### Crystals of space group R3m: elastic constant C13, mean nearest-neighbour distance, maximum zone-centre phonon frequency without LO shift and density

The table below gives the elastic constant C13, mean nearest-neighbour distance, maximum zone-centre phonon frequency without LO shift and density of 16 crystals of space group R3m, calculated with PET-MAD-S 1.6 in UPET.

\begin{tabular}{lrrrr}
\hline
crystal & C13 (GPa) & mean nearest-neighbour distance (Å) & max. phonon at Γ, no LO shift (cm⁻¹) & density (g/cm³) \\
\hline
InBN2 & 122 & 1.70 & 1166.31 & 6.05 \\
Al3B2As2N3 & 11 & 1.82 & 971.03 & 3.89 \\
Si5GeC4 & 1 & 1.93 & 884.39 & 3.43 \\
Sc2AlGaN4 & 91 & 2.14 & 750.54 & 5.02 \\
Si2Ge3Sn2C & 38 & 2.30 & 734.61 & 5.03 \\
Al3B2As3P2 & 43 & 2.20 & 728.41 & 3.55 \\
HfVCN & 149 & 2.15 & 704.19 & 10.18 \\
TaMoSiC & 168 & 2.27 & 644.87 & 9.86 \\
TiWMoC2 & 189 & 2.11 & 630.52 & 10.04 \\
Al2GaIn2As5 & 33 & 2.49 & 375.04 & 4.82 \\
SiGe2Pb & 33 & 2.49 & 369.23 & 5.97 \\
GaIn4P5 & 37 & 2.49 & 364.16 & 4.61 \\
HfSiGe2 & 57 & 2.46 & 345.01 & 5.90 \\
In2AsP & 36 & 2.58 & 298.06 & 5.15 \\
Zn5Te3Se2 & 28 & 2.54 & 225.73 & 5.51 \\
NaBiSeS & 23 & 2.90 & 225.15 & 5.59 \\
\hline
\end{tabular}

- The highest maximum zone-centre phonon frequency without LO shift in the table belongs to InBN2 (1166.31 cm⁻¹). The lowest maximum zone-centre phonon frequency without LO shift belongs to NaBiSeS (225.15 cm⁻¹).
- Crystals with a larger mean nearest-neighbour distance tend, on the whole, to have a lower maximum zone-centre phonon frequency without LO shift.
- Si2Ge3Sn2C and TiWMoC2 illustrate an exception: the mean nearest-neighbour distance of Si2Ge3Sn2C (2.30 Å) is larger than that of TiWMoC2 (2.11 Å), but the maximum zone-centre phonon frequency without LO shift of Si2Ge3Sn2C (734.61 cm⁻¹) is higher than that of TiWMoC2 (630.52 cm⁻¹).
- The 3 crystals that contain boron have a mean maximum zone-centre phonon frequency without LO shift of 955.25 cm⁻¹, against 503.96 cm⁻¹ for the rest.